Mean nearest-neighbour distance and density calculated for crystals of space group Pm-3n

For 13 crystals of space group Pm-3n, we calculated the mean nearest-neighbour distance and density with PET-OMat-S, using UPET. The results are collected in the table below. The column for the mean atomic mass is derived from the formula rather than from the calculations.

```
crystal	mean atomic mass (u)	mean nearest-neighbour distance (Å)	density (g/cm³)
Cr3Si	46.02	2.32	6.647
VGa3	65.03	2.60	6.689
V3Ge	56.36	2.45	6.926
Nb3Al	76.43	2.68	7.167
NbGe3	77.70	2.66	7.491
V3Pd	64.81	2.47	7.767
Mn3Ge	59.36	2.34	8.409
Nb3In	98.38	2.75	8.604
Ti3Ir	83.96	2.58	8.851
Cr3Pb	90.80	2.49	10.696
Tl3Au	202.53	3.14	11.902
Ta3Sb	166.15	2.73	14.734
W	183.84	2.62	18.590
```

The mean nearest-neighbour distance and the mean atomic mass broadly rise together: a larger mean nearest-neighbour distance usually goes with a higher mean atomic mass. Compared with Cr3Pb, Nb3Al has a larger mean nearest-neighbour distance (2.68 Å versus 2.49 Å) but a mean atomic mass that is lower (76.43 u versus 90.80 u), contrary to the general tendency.

The mean nearest-neighbour distance ranges from 2.32 Å for Cr3Si to 3.14 Å for Tl3Au. Nb3In and Ta3Sb have nearly the same mean nearest-neighbour distance, 2.75 Å and 2.73 Å, but clearly different mean atomic masses, 98.38 u and 166.15 u.